**Calculated lattice parameter a, density and maximum atomic spin moment of crystals of space group Pmmn**

The table below gives the calculated lattice parameter a, density and maximum atomic spin moment of 6 crystals of space group Pmmn, obtained with r2SCAN in VASP. The mean atomic mass column is derived from the formula and is not a result of the runs.

| crystal | mean atomic mass (u) | a (Å) | density (g/cm³) | max. spin moment of an atom (μB) |
|---|---|---|---|---|
| CaMnO2 | 32 | 3.25 | 4.3 | 4.52 |
| LiMnO2 | 23 | 2.80 | 4.3 | 3.60 |
| CoSi | 44 | 2.76 | 6.6 | 0.67 |
| RbV2O5 | 33 | 3.68 | 3.6 | 0.59 |
| NaV2O5 | 26 | 3.59 | 3.5 | 0.58 |
| LiV2O5 | 24 | 3.57 | 3.4 | 0.57 |

On the whole, the density is higher where the maximum atomic spin moment is larger. The tendency does not hold for CaMnO2 against CoSi: the maximum atomic spin moment is larger for CaMnO2 (4.52 μB against 0.67 μB), whereas its density is lower (4.3 g/cm³ against 6.6 g/cm³).